### Shear modulus, lattice parameter b and Poisson's ratio of crystals of space group Pnma that contain phosphorus

For 7 crystals of space group Pnma that contain phosphorus, the shear modulus, lattice parameter b and Poisson's ratio were calculated with PET-OMat-S, using UPET 0.3.1. The values are given in the table below.

```
crystal  shear modulus (GPa)  b (Å)  Poisson's ratio
CoReP                 142.54  3.786            0.277
NiReP                 103.75  3.779            0.320
ThP2                   62.24  3.842            0.238
LiNiP                  54.53  3.715            0.277
CuPSe                  27.46  3.783            0.327
NiAgP                  15.25  3.871            0.442
AgPSe                  12.90  3.744            0.370
```

As a rule, the crystals with the higher Poisson's ratio are those with the lower shear modulus. An exception is found in CoReP and ThP2: CoReP has the higher Poisson's ratio of the two (0.277 against 0.238), yet its shear modulus is higher than that of ThP2 (142.54 GPa against 62.24 GPa).